**Work function and density of states near the Fermi level of films with (001) faces**

This table summarises the work function and density of states near the Fermi level of 10 films with (001) faces. The values are not measured but were calculated with PBE in CP2K 2026.2. Relaxation of the crystal structures was carried out in advance with PBEsol.

| crystal | crystal structure | film | work function (eV) | DOS within 0.2 eV of the Fermi level (states/eV per atom) |
|---|---|---|---|---|
| CoWB(001) | Pnma | 6.6 Å | 4.19 | 0.9 |
| TiSi(001) | Pnma | 12.4 Å | 4.13 | 0.8 |
| NiS2(001) | Pa-3 | 11.0 Å | 5.00 | 0.7 |
| TiN(001) | rock salt | 4.2 Å | 2.49 | 0.6 |
| CrSb2(001) | Pnnm | 6.3 Å | 4.12 | 0.5 |
| CoNiSi2(001) | P2_1 | 8.8 Å | 4.76 | 0.5 |
| RuO2(001) | rutile | 7.7 Å | 4.25 | 0.5 |
| Ni2PdSb4(001) | C2/m | 5.3 Å | 4.35 | 0.4 |
| LuS(001) | rock salt | 15.9 Å | 2.33 | 0.3 |
| Ag(001) | fcc | 10.1 Å | 4.23 | 0.2 |

Comparing the density of states near the Fermi level with the work function across the table reveals no consistent pattern. Of the crystals listed, CoWB(001) has the highest density of states near the Fermi level, at 0.9 states/eV per atom, and Ag(001) the lowest density of states near the Fermi level, at 0.2 states/eV per atom.